## Volume per atom and band gap calculated for crystals of space group Imma

For 8 crystals of space group Imma we calculated the volume per atom and band gap with LDA, using SIESTA. The results are collected in the table below. Calculations with LDA usually give band gaps smaller than the measured ones, and the values here should be read with this in mind.

| crystal | volume per atom (Å³) | band gap (eV) |
|---|---|---|
| Ge4C | 18.4 | 0.00 |
| TiSnTe4 | 29.2 | 0.00 |
| AlCuAg | 13.7 | 0.00 |
| MgSnO2 | 16.0 | 1.55 |
| InCuSnO4 | 12.4 | 0.00 |
| TiSnS4 | 20.7 | 0.00 |
| TiSnSe4 | 23.8 | 0.00 |
| WMoO6 | 13.5 | 0.00 |

The data show no consistent trend linking the volume per atom to the band gap. In the series TiSnS4 20.7 Å³, TiSnSe4 23.8 Å³, TiSnTe4 29.2 Å³, in which a single element is replaced by the next one down its group, the volume per atom increases at each step.

The 3 crystals that contain titanium have a mean volume per atom of 24.6 Å³, compared with 14.8 Å³ for the remainder. TiSnTe4 shows the largest volume per atom (29.2 Å³) and InCuSnO4 the smallest (12.4 Å³).